## Calculated volume per atom and formation energy for crystals of space group Cmmm

I used VASP with PBEsol to calculate the volume per atom and formation energy of the 15 crystals of space group Cmmm in this table.

| crystal | volume per atom (Å³) | formation energy (eV/atom) |
|---|---|---|
| CrW2O9 | 14.284 | -1.88 |
| NbAlSe2O2 | 15.238 | -1.50 |
| YAl7N8 | 9.130 | -1.33 |
| GaAlN2 | 11.392 | -1.02 |
| SnPb7Se4S4 | 26.827 | -0.52 |
| InAlN2 | 10.526 | -0.46 |
| Sn4SeS3 | 24.321 | -0.45 |
| RuSiS4 | 16.771 | -0.35 |
| TiNi2PdSi8 | 14.507 | -0.33 |
| SrZn4Cu | 17.374 | -0.19 |
| Al2Cu | 14.271 | -0.06 |
| AlGaCu10Hg4 | 13.981 | 0.00 |
| Nb3Cu | 16.043 | 0.03 |
| Ta5V | 16.962 | 0.04 |
| Mn7Co | 10.821 | 0.09 |

Of all entries, Mn7Co comes out with the highest formation energy (0.09 eV/atom). The lowest formation energy is that of CrW2O9, at -1.88 eV/atom. There is no clear tendency linking volume per atom and formation energy among these entries. Similar volume per atom does not mean similar formation energy here: CrW2O9 (14.284 Å³, -1.88 eV/atom) and TiNi2PdSi8 (14.507 Å³, -0.33 eV/atom).